Listed below are formation energy, mean nearest-neighbour distance and density for 14 crystals that contain palladium. None of the values is measured, since all come from LDA calculations in VASP.

```
crystal            formation energy (eV/atom)  mean nearest-neighbour distance (Å)  density (g/cm³)
NiPdSi2 (Pmn2_1)                        -0.57                                2.319              7.0
MnFe2Ni8Pd (Pmmm)                       -0.03                                2.436              9.6
PdPt5Ge3 (Amm2)                         -0.40                                2.479             16.1
MnPdGe (P-62m)                          -0.18                                2.518              9.4
FePdSeO (Pm)                            -0.56                                2.020              8.3
InAuPd2 (Heusler)                       -0.42                                2.746             13.7
In2PdSi2 (P-3m1)                         0.01                                2.546              6.6
PdSi (NiAs type)                        -0.47                                2.480              7.4
NiPd3Si8 (Cmmm)                         -0.32                                2.393              5.6
PdPt3Si4 (Pm)                           -0.71                                2.413             11.4
Ag5PdSn2 (Pmm2)                         -0.13                                2.822             10.7
Al2PdSn2 (P-3m1)                        -0.19                                2.694              6.5
NiHgPd2O4 (C2/m)                        -0.64                                1.944              8.9
V3Pd (Pm-3n)                            -0.15                                2.424              8.2
```

Knowing the density of a crystal in this table says little about its mean nearest-neighbour distance. Of the crystals listed, PdPt5Ge3 has the highest density, at 16.1 g/cm³. The lowest density belongs to NiPd3Si8, at 5.6 g/cm³. The 5 crystals that contain silicon have a mean density of 7.6 g/cm³. The remaining crystals average 10.2 g/cm³.